MACE 0.3.16 was used to calculate formation energy and mean nearest-neighbour distance at the MACE-MPA-0 level for 16 crystals that contain zirconium, and the table reports the values obtained. Unlike the other quantities, the mean atomic mass requires no calculation of the crystal. It is fixed by the formula.

```
crystal      structure  formation energy (eV/atom)  mean nearest-neighbour distance (Å)  mean atomic mass (u)
Ba4CaZr5O15       Cmmm                     −3.3478                                 2.28                  51.4
ZrSiO4            C2/m                     −3.0918                                 1.76                  30.6
Zr2HfSnO8        I-42m                     −3.0887                                 2.06                  50.6
ZrSiO4            Ima2                     −3.0501                                 1.74                  30.6
Li2MgZrO4        I-4m2                     −2.8162                                 2.12                  24.2
ZrHfSn2O6         Pmm2                     −2.6000                                 2.12                  60.3
ZrSn3O8             P2                     −2.2090                                 2.07                  47.9
ZrSO             P-4m2                     −2.0993                                 2.23                  46.4
ZrCd2SnO6       P4/mmm                     −1.7606                                 2.17                  53.1
ZrHf3N2           Amm2                     −1.2861                                 2.24                 109.1
Zr2HfC3         I4/mmm                     −0.9237                                 2.34                  66.2
Zr3W2Si3      P6_3/mcm                     −0.6408                                 2.68                  90.7
Zr2InNiAu         Cmmm                     −0.5232                                 2.71                 110.6
Zr2Pd           I4/mmm                     −0.5041                                 2.91                  96.3
ScZr3Al12         P4mm                     −0.4595                                 2.83                  40.2
Zr2Au           I4/mmm                     −0.4156                                 2.99                 126.5
```

In general, where the mean nearest-neighbour distance is larger, the formation energy is higher too. Ba4CaZr5O15 and ZrSn3O8 deviate from this tendency. Ba4CaZr5O15 has the larger mean nearest-neighbour distance of the two (2.28 Å against 2.07 Å), yet its formation energy is lower than that of ZrSn3O8 (−3.3478 eV/atom against −2.2090 eV/atom). Ba4CaZr5O15 and ZrHf3N2 have nearly the same mean nearest-neighbour distance (2.28 Å and 2.24 Å) but clearly different formation energies (−3.3478 eV/atom and −1.2861 eV/atom). Of all entries, Zr2Au has the largest mean nearest-neighbour distance, 2.99 Å, and ZrSiO4 (Ima2) the smallest, 1.74 Å.